### Calculated surface energy, mean nearest-neighbour distance, band gap and work function for films that contain lutetium

For 11 films that contain lutetium the table gives surface energy, mean nearest-neighbour distance, band gap and work function, each value calculated at the PBE level with VASP.

| crystal | crystal structure | film | surface energy (J/m²) | mean nearest-neighbour distance (Å) | band gap (eV) | work function (eV) |
|---|---|---|---|---|---|---|
| Li2LuMg(110) | Heusler | 5.0 Å | 0.621 | 3.126 | 0.000 | 3.10 |
| LuAu(110) | CsCl type | 15.0 Å | 1.040 | 3.003 | 0.000 | 3.59 |
| LuInCu2(110) | Heusler | 4.6 Å | 1.168 | 2.765 | 0.000 | 3.71 |
| LuY2Ni3Sb3(11-20) | P3m1 | 6.7 Å | 1.255 | 2.646 | 0.000 | 3.77 |
| LuYBiAs(11-20) | R3m | 8.4 Å | 1.019 | 2.857 | 0.000 | 3.93 |
| LuRuS2(11-20) | R-3m | 7.7 Å | 0.724 | 2.432 | 0.000 | 3.95 |
| LuAuGe(11-20) | P6_3mc | 8.9 Å | 1.207 | 2.680 | 0.000 | 3.97 |
| LuScBiSb(11-20) | R3m | 8.6 Å | 0.925 | 2.933 | 0.000 | 4.04 |
| LuInAu2(110) | Heusler | 9.8 Å | 0.878 | 2.970 | 0.000 | 4.11 |
| LuBi(001) | rock salt | 6.2 Å | 0.438 | 3.099 | 0.000 | 4.13 |
| LuNi2B2C(100) | I4/mmm | 6.9 Å | 2.227 | 1.827 | 0.000 | 4.28 |

On the whole, the larger the mean nearest-neighbour distance, the lower the surface energy, as a rule rather than without fail. Compare LuAu(110) with LuRuS2(11-20). The mean nearest-neighbour distance is larger for LuAu(110) (3.003 Å against 2.432 Å), but the surface energy of LuAu(110) is higher (1.040 J/m² against 0.724 J/m²).